## Table of band gap and effective hole mass for crystals of three elements

The table lists band gap and effective hole mass for 6 crystals of three elements. All values were calculated with PBE in ABINIT 10.8.3. Before these calculations, all structures were relaxed with PBEsol.

| crystal | band gap (eV) | hole mass (mₑ) |
|---|---|---|
| GaBP2 (P-4m2) | 0.347 | 0.243 |
| Si7SnC8 (P3m1) | 0.932 | 0.618 |
| GaAl3N4 (P-43m) | 3.446 | 0.633 |
| Na3BrO (Pm-3m) | 1.987 | 1.425 |
| LiNbO3 (R3c) | 3.520 | 1.895 |
| Li5AgCl6 (P-3m1) | 3.391 | 3.507 |

The effective hole mass and the band gap tend to rise together in this table. The tendency fails for Na3BrO and GaAl3N4. The effective hole mass is 1.425 mₑ for Na3BrO and 0.633 mₑ for GaAl3N4. The band gap is 1.987 eV for Na3BrO and 3.446 eV for GaAl3N4, so that of Na3BrO is smaller. At 3.520 eV, LiNbO3 has the largest band gap in the table. At the other end stands GaBP2, with 0.347 eV.

Band gaps from PBE are typically too small compared with measurement.